## Crystals of space group P4mm that contain carbon: mean nearest-neighbour distance and elastic constant C13

Below are 12 crystals of space group P4mm that contain carbon with their mean nearest-neighbour distance and elastic constant C13. Each value was calculated in MACE with MACE-MPA-0.

```
crystal	mean nearest-neighbour distance (Å)	C13 (GPa)
ScCoBC	1.8270	102.49
LaB5C	1.8325	88.65
ScFeBC	1.8331	97.44
LuFeBC	1.8601	81.87
ScMnBC	1.8624	62.72
ZrFeBC	1.8716	115.15
TiCr2WC2	1.9729	142.52
TiVCN	2.0652	120.71
Mn3Zn2Cr3C2	2.0825	90.97
TiNbCN	2.1312	142.42
Hf3CrC2N2	2.1437	123.87
Hf3MoC2N2	2.1857	157.26
```

Hf3MoC2N2 has the largest mean nearest-neighbour distance in the table, 2.1857 Å. ScCoBC has the smallest mean nearest-neighbour distance, 1.8270 Å. Crystals with a larger mean nearest-neighbour distance mostly have a higher elastic constant C13 as well. There are exceptions. The trend does not hold for ScMnBC and ScCoBC. Mean nearest-neighbour distance: 1.8624 Å for ScMnBC, 1.8270 Å for ScCoBC. Elastic constant C13: 62.72 GPa for ScMnBC, 102.49 GPa for ScCoBC. So ScMnBC has the larger mean nearest-neighbour distance, but its elastic constant C13 is lower. The mean nearest-neighbour distance is almost equal for ScMnBC and ZrFeBC, at 1.8624 Å and 1.8716 Å. The elastic constant C13 is not: 62.72 GPa for ScMnBC, 115.15 GPa for ZrFeBC.